## Calculated band gap, density and lattice parameter a for crystals with the zinc-blende structure

For 6 crystals with the zinc-blende structure, the band gap, density and lattice parameter a were calculated with WC using Quantum ESPRESSO 7.5, and the results are given below.

```json
[
  {"crystal": "BeO", "band gap (eV)": 6.75, "density (g/cm³)": 3.017, "a (Å)": 3.8045},
  {"crystal": "ZnS", "band gap (eV)": 2.02, "density (g/cm³)": 4.189, "a (Å)": 5.3658},
  {"crystal": "ZnSe", "band gap (eV)": 1.18, "density (g/cm³)": 5.364, "a (Å)": 5.6281},
  {"crystal": "ZnO", "band gap (eV)": 0.56, "density (g/cm³)": 5.724, "a (Å)": 4.5545},
  {"crystal": "ZnTe", "band gap (eV)": 1.24, "density (g/cm³)": 5.734, "a (Å)": 6.0689},
  {"crystal": "HgS", "band gap (eV)": 0.00, "density (g/cm³)": 7.544, "a (Å)": 5.8949}
]
```

The density ranges from 3.017 g/cm³ for BeO to 7.544 g/cm³ for HgS. Crystals with a higher density mostly have a smaller band gap. An exception is ZnTe, whose density of 5.734 g/cm³ is higher than that of ZnSe (5.364 g/cm³), while its band gap, 1.24 eV, is larger than that of ZnSe, 1.18 eV. The series ZnO 5.724 g/cm³, ZnS 4.189 g/cm³, ZnSe 5.364 g/cm³, ZnTe 5.734 g/cm³ differs in only one element, taken further down the same group each time, but the density does not follow a single direction.